For 13 crystals of space group Fd-3m, the table gives the density and volume per atom as calculated with r2SCAN in VASP. We take the mean atomic mass from the formula, so it does not depend on the calculations.

| crystal | density (g/cm³) | volume per atom (Å³) | mean atomic mass (u) |
|---|---|---|---|
| LiW | 10.70 | 14.8 | 95.39 |
| KZn | 2.83 | 30.6 | 52.24 |
| InAs | 7.00 | 22.5 | 94.87 |
| Co | 8.68 | 11.3 | 58.93 |
| BN | 2.94 | 7.0 | 12.41 |
| Hf3N4 | 10.72 | 13.1 | 84.50 |
| Ge3N4 | 6.54 | 9.9 | 39.13 |
| Si3N4 | 4.03 | 8.2 | 20.04 |
| Y2Ti2O7 | 4.97 | 11.7 | 35.05 |
| TiSi | 4.40 | 14.3 | 37.98 |
| As2O3 | 3.81 | 17.3 | 39.57 |
| Ce2CoH | 7.43 | 19.0 | 85.05 |
| NiGe | 8.27 | 13.2 | 65.66 |

Crystals with a higher density tend to have a higher mean atomic mass as well, although the trend is not strict. Compared with KZn, Y2Ti2O7 has a higher density (4.97 g/cm³ against 2.83 g/cm³) but a lower mean atomic mass (35.05 u against 52.24 u), contrary to the trend. The larger volume per atom of KZn, 30.6 Å³ compared with 11.7 Å³ for Y2Ti2O7, explains why it falls below Y2Ti2O7 in density even though its atoms are heavier. Density is the mean atomic mass divided by this volume. Hf3N4 has the highest density in the table (10.72 g/cm³), and KZn has the lowest density (2.83 g/cm³).